**Crystals that contain strontium and their calculated maximum atomic spin moment, density of states near the Fermi level and degree of spin polarisation near the Fermi level**

The following table reports the maximum atomic spin moment, density of states near the Fermi level and degree of spin polarisation near the Fermi level of 10 crystals that contain strontium. All values were computed at the LDA level with GPAW 26.7.0.

| crystal | max. spin moment of an atom (μB) | DOS within 0.2 eV of the Fermi level (states/eV per atom) | degree of spin polarisation (%) |
|---|---|---|---|
| SrMn2P2 (P-3m1) | 1.21 | 0.85 | 15.8 |
| SrCaRu2O6 (Imm2) | 0.46 | 0.83 | 3.1 |
| SrRuO3 (I4/mcm) | 0.69 | 0.76 | 12.0 |
| Sr2MnCoO6 (P4/mmm) | 2.21 | 0.60 | 17.1 |
| SrZrFe2O6 (P4/mmm) | 1.44 | 0.55 | 56.4 |
| Sr2TiMnSe6 (Fm-3m) | 2.68 | 0.48 | 15.2 |
| Sr2FeCoO6 (Fm-3m) | 2.52 | 0.42 | 61.5 |
| Sr2CrMoO6 (P4/mmm) | 2.01 | 0.40 | 39.3 |
| Sr2TiMnS6 (Fm-3m) | 2.29 | 0.33 | 27.4 |
| SrCaVO4 (I4mm) | 0.66 | 0.33 | 71.8 |

As a rule, though not without exceptions, crystals whose degree of spin polarisation near the Fermi level is higher have a lower density of states near the Fermi level. One departure from the trend involves Sr2FeCoO6 and Sr2TiMnS6: Sr2FeCoO6 has the higher degree of spin polarisation near the Fermi level of the two (61.5 % versus 27.4 %) but the higher density of states near the Fermi level (0.42 states/eV per atom versus 0.33 states/eV per atom).